The following table gives calculated values of maximum zone-centre phonon frequency without LO shift and Young's modulus for 8 crystals of four elements. The calculations were carried out in UPET at the PET-OMat-S level. Unlike the other columns, the mean atomic mass was not calculated but derived from the formula of each crystal.

\begin{tabular}{lrrrr}
\hline
crystal & structure & mean atomic mass (u) & max. phonon at Γ, no LO shift (cm⁻¹) & Young's modulus (GPa) \\
\hline
Fe2CoPdB4 & Pm & 40 & 763.46 & 288.90 \\
AlAgSeS & Cc & 61 & 411.39 & 49.75 \\
CuPtSeO & R3m & 88 & 527.69 & 99.74 \\
Al2CoNi2Pt & P4mm & 71 & 324.68 & 142.18 \\
ZrTi2WN4 & P2/m & 53 & 555.59 & 329.05 \\
Cs2SnPbCl6 & P4/mmm & 80 & 226.45 & 24.51 \\
TiV2WN4 & Pmm2 & 49 & 700.10 & 568.82 \\
MgCd2HgS4 & I-42m & 72 & 327.62 & 47.89 \\
\hline
\end{tabular}

As a rule, though not without exceptions, the crystals with a higher maximum zone-centre phonon frequency without LO shift are also those with a higher Young's modulus. One pair that departs from this trend is AlAgSeS and Al2CoNi2Pt. Although the maximum zone-centre phonon frequency without LO shift of AlAgSeS is higher (411.39 cm⁻¹ compared with 324.68 cm⁻¹), its Young's modulus of 49.75 GPa is lower than the 142.18 GPa found for Al2CoNi2Pt. Within the table, TiV2WN4 has the highest Young's modulus, at 568.82 GPa, while Cs2SnPbCl6 has the lowest, at 24.51 GPa.